Calculated maximum atomic spin moment and distance to the site's neighbours of point defects in crystals that contain germanium

The following table holds calculated maximum atomic spin moment and distance to the site's neighbours for 8 point defects in crystals that contain germanium. We run all calculations with PBEsol in Quantum ESPRESSO 7.5.

```
crystal     crystal structure                      defect  max. spin moment of an atom (μB)  mean distance to neighbours (Å)
Mg2TiGeO6                  R3  Cu-doped, cell of 40 atoms                               0.6                             2.10
Si3Ge3N8                  P-6                     12.5% C                               0.4                             1.84
SiGeN2O                  P2_1                     16.7% B                               0.2                             1.55
ZrSiGeSnO8                 Pm                     6.25% N                               0.6                             1.99
Si3GeO8                    C2  Al-doped, cell of 24 atoms                               0.1                             1.74
SiGeO4                 P2_1/c  Ag-doped, cell of 36 atoms                               0.4                             2.01
MnAlGe                 P4/nmm                      25% Si                               1.6                             2.57
Si2GeN4                    Pm                     12.5% C                               0.4                             1.82
```

As a rule, where the maximum atomic spin moment is larger, the distance to the site's neighbours is larger too. The tendency does not hold for SiGeN2O with 16.7% B and Al-doped Si3GeO8. With 0.2 μB against 0.1 μB, SiGeN2O with 16.7% B has the larger maximum atomic spin moment, yet its distance to the site's neighbours (1.55 Å) is smaller than that of Al-doped Si3GeO8 (1.74 Å). The 5 crystals that contain oxygen have a mean maximum atomic spin moment of 0.4 μB, the others one of 0.8 μB.